Results for crystals of space group Pm: mean nearest-neighbour distance and bulk modulus

The table covers 12 crystals of space group Pm. Their mean nearest-neighbour distance and bulk modulus were obtained from calculations with PET-OMat-S in UPET 0.3.1. The mean atomic mass is not a result of the calculations. It follows from the formula.

```
crystal,mean atomic mass (u),mean nearest-neighbour distance (Å),bulk modulus (GPa)
Cs3KAg2As2,100.4,3.13,13.02
In8Sb5As3,109.5,2.75,39.58
Zn7HgTe7Se,101.9,2.65,41.58
In5Cu3,95.6,2.69,48.44
MnCrNi2As2,62.4,2.38,110.60
Zr2NiPtSi4,68.6,2.52,144.98
Ni3Pt5Si6Ge2,91.6,2.38,158.26
Ni5Pd2PtSi8,57.9,2.34,158.51
Pd2PtWSi4,88.0,2.49,158.57
Pt5RuSi5Ge,107.5,2.45,176.67
V3Co4NiSi4,46.6,2.32,195.01
Ru3W3P2,114.6,2.46,236.48
```

Across the table, the mean nearest-neighbour distance largely falls as the bulk modulus rises. Ru3W3P2 has a higher bulk modulus than Ni5Pd2PtSi8, 236.48 GPa against 158.51 GPa, but a larger mean nearest-neighbour distance, 2.46 Å against 2.34 Å. This runs against the trend. The mean bulk modulus is 54.40 GPa for the 3 crystals that contain arsenic and 146.50 GPa for all others.